Calculated surface energy and mean nearest-neighbour distance for films with (100) faces

The table lists surface energy and mean nearest-neighbour distance for 12 films with (100) faces, calculated with MEAM in LAMMPS 22 Jul 2025.

| crystal | crystal structure | film | surface energy (J/m²) | mean nearest-neighbour distance (Å) |
|---|---|---|---|---|
| FeCo(100) | Cmmm | 8.4 Å | 2.453 | 2.4082 |
| Fe2Co(100) | Fmmm | 7.1 Å | 2.392 | 2.4217 |
| VCo3(100) | I4/mmm | 6.9 Å | 2.362 | 2.3313 |
| Si3C(100) | Pmn2_1 | 6.7 Å | 2.337 | 1.9156 |
| Fe2CoNi(100) | I-4m2 | 6.9 Å | 2.299 | 2.4620 |
| PtMo(100) | Pmma | 6.7 Å | 2.295 | 2.6807 |
| FeCoNi(100) | I4mm | 5.0 Å | 2.122 | 2.3979 |
| Ni3Pt2(100) | C2/m | 7.5 Å | 2.019 | 2.5432 |
| Ni5Pd(100) | C2/m | 11.3 Å | 1.897 | 2.4705 |
| Ni2Pd(100) | Immm | 6.6 Å | 1.821 | 2.4971 |
| CoCu(100) | C2/m | 20.6 Å | 1.493 | 2.5071 |
| Li2Mg(100) | Cmcm | 12.2 Å | 0.496 | 2.8450 |

Surface energy spans from 0.496 J/m² for Li2Mg(100) to 2.453 J/m² for FeCo(100). A larger mean nearest-neighbour distance generally goes with a lower surface energy here, though not in every case. One exception: the mean nearest-neighbour distance of FeCo(100) is larger than that of Si3C(100), 2.4082 Å against 1.9156 Å, yet its surface energy, 2.453 J/m², is higher than 2.337 J/m². Surface energy averages 2.317 J/m² over the 4 crystals that contain iron and 1.840 J/m² over the remaining ones.